Each of the 9 point defects in crystals that contain tellurium in this table has its change in volume per atom, distance to the site's neighbours and substitution energy from an r2SCAN+D3(BJ) calculation run in VASP.

```
crystal     crystal structure                      defect  change in volume (%)  mean distance to neighbours (Å)  substitution energy (eV)
In2TeSe                P6_3mc  Si-doped, cell of 32 atoms                 −1.33                           2.4290                      1.98
W2Mo2TeS7                P3m1   N-doped, cell of 36 atoms                 −1.07                           2.0096                      1.96
Ta2W2TeSe7                 Cm  Cl-doped, cell of 24 atoms                 −0.90                           2.5346                     −0.57
W2Mo2Te3S5               P3m1  As-doped, cell of 36 atoms                 −0.77                           2.5581                      0.43
WMoTeS3                  P3m1   P-doped, cell of 24 atoms                 −0.73                           2.4358                      1.60
Hf4TeSe7                 P3m1  Cl-doped, cell of 36 atoms                 −0.57                           2.7042                     −0.31
Mo2TeS3                  P3m1  Re-doped, cell of 24 atoms                  0.47                           2.3936                      1.86
HfTaTe4                  P2/m   I-doped, cell of 24 atoms                  1.21                           2.9701                     −0.28
HfTeS                    P3m1   I-doped, cell of 27 atoms                  3.57                           2.9564                      1.34
```

The largest distance to the site's neighbours in the table belongs to I-doped HfTaTe4, at 2.9701 Å, and the smallest distance to the site's neighbours to N-doped W2Mo2TeS7, at 2.0096 Å. Where the substitution energy is higher, the distance to the site's neighbours is usually smaller.

The rule does not hold for every pair. I-doped HfTeS has a higher substitution energy than Cl-doped Ta2W2TeSe7 (1.34 eV against −0.57 eV), yet a larger distance to the site's neighbours (2.9564 Å against 2.5346 Å). Splitting the table helps: the 3 entries that contain hafnium average 2.8769 Å in distance to the site's neighbours, the remaining ones 2.3935 Å.

These are neutral defects. Their energies are calculated for atoms exchanged with the pure elements.